Below are calculated values of the density and volume per atom for 11 crystals of space group P4_322. The method is PBE, and the program is VASP 6.6.1. The column with the mean atomic mass is not a computed result. It is derived from the formula.

\begin{tabular}{lrrr}
\hline
crystal & density (g/cm³) & volume per atom (Å³) & mean atomic mass (u) \\
\hline
InAs & 6.6 & 24.00 & 94.9 \\
CdTe & 5.9 & 33.60 & 120.0 \\
InP & 5.7 & 21.31 & 72.9 \\
As & 4.4 & 28.57 & 74.9 \\
Ge & 4.3 & 27.84 & 72.6 \\
SiGe & 3.8 & 21.90 & 50.4 \\
C & 3.4 & 5.92 & 12.0 \\
BN & 3.2 & 6.50 & 12.4 \\
BeS & 2.3 & 14.67 & 20.5 \\
Si & 2.0 & 23.12 & 28.1 \\
Be & 1.5 & 9.95 & 9.0 \\
\hline
\end{tabular}

As a tendency, the mean atomic mass is higher in crystals whose volume per atom is larger. This does not hold for every pair. The tendency fails for Si and InP. Of the two, Si has the larger volume per atom, with 23.12 Å³ against 21.31 Å³. But the mean atomic mass of Si is lower: 28.1 u against 72.9 u.

The volumes here come from PBE. They are usually slightly larger than measured, which makes the densities slightly too low.